Volume per atom, net spin moment per atom and formation energy: results for crystals that contain lead

This table holds volume per atom, net spin moment per atom and formation energy for 8 crystals that contain lead. The calculations used PBEsol as implemented in the unnamed plane-wave code.

```
crystal	structure	volume per atom (Å³)	net moment per atom (μB)	formation energy (eV/atom)
TaFePb2O6	P4/mmm	12.5	0.36	-1.81
FeCo2Pb	Heusler	13.6	1.39	0.35
Sr2RuPbO6	I4/m	13.7	0.23	-1.80
CoHgPb2O4	P4/mmm	16.2	0.22	-0.79
Tl4MoPbCl12	R-3m	26.6	0.09	-0.94
K4MoPbCl12	R-3m	27.2	0.10	-1.40
Rb4MoPbCl12	R-3m	28.3	0.11	-1.43
Cs4MoPbCl12	R-3m	30.4	0.10	-1.48
```

FeCo2Pb has the largest net spin moment per atom, at 1.39 μB. Tl4MoPbCl12 has the smallest net spin moment per atom, at 0.09 μB. A larger net spin moment per atom tends to go with a smaller volume per atom. Rb4MoPbCl12 is an exception. Its net spin moment per atom is larger than that of Tl4MoPbCl12 (0.11 μB against 0.09 μB), but its volume per atom is larger (28.3 Å³ against 26.6 Å³). Going down the group, the net spin moment per atom goes up and down: K4MoPbCl12 0.10 μB, Rb4MoPbCl12 0.11 μB, Cs4MoPbCl12 0.10 μB. Crystals that contain molybdenum (4 of them) average 0.10 μB in net spin moment per atom, the rest 0.55 μB.